Calculated values (LDA, CP2K) of the shear modulus, elastic constant C13 and mean nearest-neighbour distance are listed for 16 crystals of space group P-4m2.

| crystal | shear modulus (GPa) | C13 (GPa) | mean nearest-neighbour distance (Å) |
|---|---|---|---|
| SiC3 | 284 | 143.69 | 1.673 |
| GePbC2 | 114 | 98.06 | 2.042 |
| Si2GeC | 62 | 94.32 | 2.046 |
| Ga2PN | 71 | 97.13 | 2.089 |
| Ge3C | 80 | 72.57 | 2.131 |
| InBP2 | 50 | 71.20 | 2.198 |
| GaAlP2 | 53 | 64.99 | 2.345 |
| Ga2AsP | 51 | 57.47 | 2.372 |
| AlInP2 | 40 | 61.56 | 2.403 |
| InBSb2 | 32 | 49.89 | 2.448 |
| SiGe2Pb | 39 | 42.23 | 2.471 |
| Al2SbAs | 37 | 46.99 | 2.512 |
| CdHgS2 | 17 | 58.20 | 2.515 |
| Cd2TeS | 16 | 46.48 | 2.604 |
| In4Sb3P | 24 | 40.08 | 2.711 |
| CdHgI4 | 7 | 13.36 | 2.794 |

Crystals with a higher shear modulus mostly have a smaller mean nearest-neighbour distance. This does not hold for Ge3C and Si2GeC. The shear modulus of Ge3C, 80 GPa, exceeds the 62 GPa of Si2GeC, but the mean nearest-neighbour distance of Ge3C is larger: 2.131 Å against 2.046 Å.